## Films that contain oxygen: calculated surface energy and minimum direct gap

This table holds the surface energy and minimum direct gap that I calculated for 16 films that contain oxygen. The calculations were done with PBEsol in GPAW.

```
crystal,crystal structure,film,surface energy (J/m²),minimum direct gap (eV)
Ag2O(111),Pn-3m,5.4 Å,0.614,0.74
AlAgO2(11-20),R-3m,4.3 Å,1.482,1.49
Ge2SnO6(001),C2/c,5.3 Å,1.233,1.50
MgV2O6(110),C2/m,13.0 Å,0.610,2.24
SrCa3O4(010),C2/m,3.4 Å,1.142,2.31
TeO2(101),P4_12_12,8.1 Å,0.372,2.31
PbSO3(010),P2_1/m,10.6 Å,0.533,2.96
MgO(10-10),wurtzite,17.2 Å,1.397,3.06
Ta2ZnO6(100),P4_2/mnm,7.1 Å,1.043,3.16
LaYO3(11-20),P3m1,3.8 Å,1.025,3.20
MgTiBi2O6(11-20),R-3,5.6 Å,0.697,3.28
LaTaSi2O8(100),I-4m2,6.9 Å,0.527,3.30
ScTaO4(001),P2_1,5.1 Å,1.756,3.36
YNbO4(010),C2/c,10.9 Å,1.308,3.41
HfPbO3(001),Pnma,5.8 Å,0.774,3.56
NaClO4(001),Cmcm,3.6 Å,0.113,5.98
```

Within this set, the minimum direct gap does not follow the surface energy in any recognizable manner.